# Crystals that contain ruthenium and their density, density of states near the Fermi level and mean nearest-neighbour distance

Calculations with r2SCAN in VASP 6.6.1 gave the density, density of states near the Fermi level and mean nearest-neighbour distance of 17 crystals that contain ruthenium. The table shows the results. The formula alone gives the mean atomic mass. No calculation is needed for it.

```
crystal              density (g/cm³)  mean atomic mass (u)  DOS within 0.2 eV of the Fermi level (states/eV per atom)  mean nearest-neighbour distance (Å)
RuO2 (P4_2/mnm)                 7.06                  44.4                                                        0.5                                1.936
Al3Co2Ru (P4/mmm)               6.92                  50.0                                                        0.3                                2.487
Pd2Ru3Si3Ge2 (Cmmm)             9.15                  74.6                                                        0.3                                2.573
Al5RuW2 (P4/mmm)                8.48                  75.5                                                        0.5                                2.686
Ru4SbP (P4mm)                  10.10                  92.8                                                        0.8                                2.368
NbRu (Cmmm)                    10.21                  97.0                                                        1.1                                2.647
NbRu2Mo (I4/mmm)               10.63                  97.7                                                        1.2                                2.746
Ru5Mo3 (Pmm2)                  11.49                  99.2                                                        1.0                                2.679
PtRu9 (P-6m2)                  13.35                 110.5                                                        0.8                                2.631
LaRu2 (P6/mmm)                  8.29                 113.7                                                        1.0                                2.704
RuWMo2 (Heusler)               12.90                 119.2                                                        1.1                                2.711
GaRu2Bi (P2_1)                 11.89                 120.2                                                        0.6                                2.575
TaRu3 (Cu3Au type)             13.79                 121.0                                                        1.1                                2.742
TiTa4Ru5 (P4/mmm)              13.67                 127.7                                                        0.8                                2.708
CoIrRuW (Pmmm)                 16.59                 134.0                                                        0.4                                2.643
PtRu (CsCl type)               16.63                 148.1                                                        1.4                                2.678
PtRu (R-3m)                    17.05                 148.1                                                        1.4                                2.729
```

Of all crystals here, NbRu2Mo has the largest mean nearest-neighbour distance, with 2.746 Å. At the other end is RuO2, with 1.936 Å. The density of states near the Fermi level tends to follow the mean nearest-neighbour distance. When the mean nearest-neighbour distance is larger, the density of states near the Fermi level is mostly higher. TiTa4Ru5 and NbRu break the pattern. The mean nearest-neighbour distance is 2.708 Å for TiTa4Ru5 and 2.647 Å for NbRu. The density of states near the Fermi level is 0.8 states/eV per atom for TiTa4Ru5 and 1.1 states/eV per atom for NbRu, so that of TiTa4Ru5 is lower. Al5RuW2 and RuWMo2 match closely in mean nearest-neighbour distance (2.686 Å, 2.711 Å). Yet the density of states near the Fermi level of Al5RuW2 is 0.5 states/eV per atom, while that of RuWMo2 is 1.1 states/eV per atom.